**Crystals of space group P4/nmm: density, volume per atom and c-axis Drude plasma energy**

Below you'll find 10 crystals of space group P4/nmm with their density, volume per atom and c-axis Drude plasma energy. These are calculated values. The method was r2SCAN, run in the unnamed plane-wave code. Mean atomic mass needs no calculation here. The formula alone gives it.

| crystal | density (g/cm³) | volume per atom (Å³) | c-axis Drude plasma energy (eV) | mean atomic mass (u) |
|---|---|---|---|---|
| TaW | 17.99 | 16.8 | 7.1 | 182.39 |
| NiRu | 10.98 | 12.1 | 6.2 | 79.88 |
| PtRu | 17.08 | 14.4 | 5.9 | 148.07 |
| PdRu | 12.11 | 14.2 | 5.2 | 103.75 |
| NbAlC | 5.59 | 13.1 | 4.9 | 43.97 |
| TaVGe | 11.12 | 15.2 | 3.9 | 101.51 |
| LaRuSi | 6.86 | 21.6 | 3.9 | 89.36 |
| TiCd | 7.10 | 18.7 | 3.8 | 80.14 |
| MoSiAs | 7.17 | 15.4 | 3.7 | 66.32 |
| TiVSi | 4.93 | 14.3 | 2.8 | 42.30 |

TaW has the highest c-axis Drude plasma energy in the table, at 7.1 eV. TiVSi has the lowest, at 2.8 eV. Crystals with a higher density mostly have a higher c-axis Drude plasma energy as well. It is a tendency, not a strict rule. MoSiAs and NbAlC go against this. MoSiAs has the higher density, 7.17 g/cm³ against 5.59 g/cm³. Yet its c-axis Drude plasma energy is lower, 3.7 eV against 4.9 eV. The series NiRu 6.2 eV, PdRu 5.2 eV, PtRu 5.9 eV changes only one element, down the periodic table. The c-axis Drude plasma energy is not monotonic here.